### Computed minimum direct gap and mean nearest-neighbour distance across crystals of three elements

Runs with PBEsol in VASP 6.6.1 give the minimum direct gap and mean nearest-neighbour distance of 11 crystals of three elements shown below. The calculations do not produce the mean atomic mass. The formula determines it.

```json
[
  {"crystal": "SiPbO3", "structure": "cubic perovskite", "minimum direct gap (eV)": 3.098, "mean nearest-neighbour distance (Å)": 2.01, "mean atomic mass (u)": 56.66},
  {"crystal": "WPb2O5", "structure": "C2/m", "minimum direct gap (eV)": 3.079, "mean nearest-neighbour distance (Å)": 1.99, "mean atomic mass (u)": 84.78},
  {"crystal": "TaNbO5", "structure": "Pmm2", "minimum direct gap (eV)": 2.581, "mean nearest-neighbour distance (Å)": 1.89, "mean atomic mass (u)": 50.55},
  {"crystal": "NbAlO4", "structure": "Pmn2_1", "minimum direct gap (eV)": 2.518, "mean nearest-neighbour distance (Å)": 1.86, "mean atomic mass (u)": 30.65},
  {"crystal": "MgNb2O6", "structure": "Cmmm", "minimum direct gap (eV)": 2.304, "mean nearest-neighbour distance (Å)": 1.94, "mean atomic mass (u)": 34.01},
  {"crystal": "Li7BiO6", "structure": "R3", "minimum direct gap (eV)": 2.264, "mean nearest-neighbour distance (Å)": 1.93, "mean atomic mass (u)": 25.25},
  {"crystal": "Zr3Si3N8", "structure": "C2", "minimum direct gap (eV)": 1.534, "mean nearest-neighbour distance (Å)": 1.80, "mean atomic mass (u)": 33.57},
  {"crystal": "Mg3Sn2O5", "structure": "I4/mmm", "minimum direct gap (eV)": 1.150, "mean nearest-neighbour distance (Å)": 2.10, "mean atomic mass (u)": 39.03},
  {"crystal": "ZrHfS4", "structure": "P-4m2", "minimum direct gap (eV)": 0.759, "mean nearest-neighbour distance (Å)": 2.52, "mean atomic mass (u)": 66.33},
  {"crystal": "Cs3Bi7Se12", "structure": "Cm", "minimum direct gap (eV)": 0.550, "mean nearest-neighbour distance (Å)": 2.94, "mean atomic mass (u)": 127.69},
  {"crystal": "MgPt3O6", "structure": "Cmmm", "minimum direct gap (eV)": 0.341, "mean nearest-neighbour distance (Å)": 2.01, "mean atomic mass (u)": 70.55}
]
```

Sorting by mean atomic mass roughly sorts by mean nearest-neighbour distance too: the higher the mean atomic mass, the larger the mean nearest-neighbour distance, on the whole. Compare WPb2O5 with Mg3Sn2O5: the mean atomic mass of WPb2O5 is higher at 84.78 u (against 39.03 u), but its mean nearest-neighbour distance of 1.99 Å is smaller than the 2.10 Å of Mg3Sn2O5. Compare also TaNbO5 with MgNb2O6: the higher mean atomic mass belongs to TaNbO5 at 50.55 u, against 34.01 u for MgNb2O6, yet TaNbO5 has the smaller mean nearest-neighbour distance, 1.89 Å against 1.94 Å.